## Elemental crystals: density and mean nearest-neighbour distance

We calculated the density and mean nearest-neighbour distance of 16 elemental crystals with PBE+D4, using VASP. The table shows the results.

```
crystal      density (g/cm³)  mean nearest-neighbour distance (Å)
Cs (bcc)               1.979                                 5.25
Rb (bcc)               1.638                                 4.83
Ca (fcc)               1.601                                 3.89
Na (bcc)               1.051                                 3.61
Te (P3_121)            6.620                                 2.92
Au (fcc)              18.912                                 2.90
Al (fcc)               2.831                                 2.82
Se (Pm-3m)             6.023                                 2.79
Se (C2/m)              5.947                                 2.67
Se (Pbam)              5.923                                 2.58
S (Pm-3m)              3.231                                 2.54
S (R-3m)               3.235                                 2.54
Se (P3_221)            5.386                                 2.45
Se (P3_121)            5.386                                 2.45
S (P3_221)             2.260                                 2.08
S (P3_121)             2.260                                 2.08
```

With a mean nearest-neighbour distance of 2.92 Å, Te is very close to Au (2.90 Å), but its density of 6.620 g/cm³ differs clearly from the 18.912 g/cm³ of Au. The density does not follow the mean nearest-neighbour distance in any clear way for these crystals.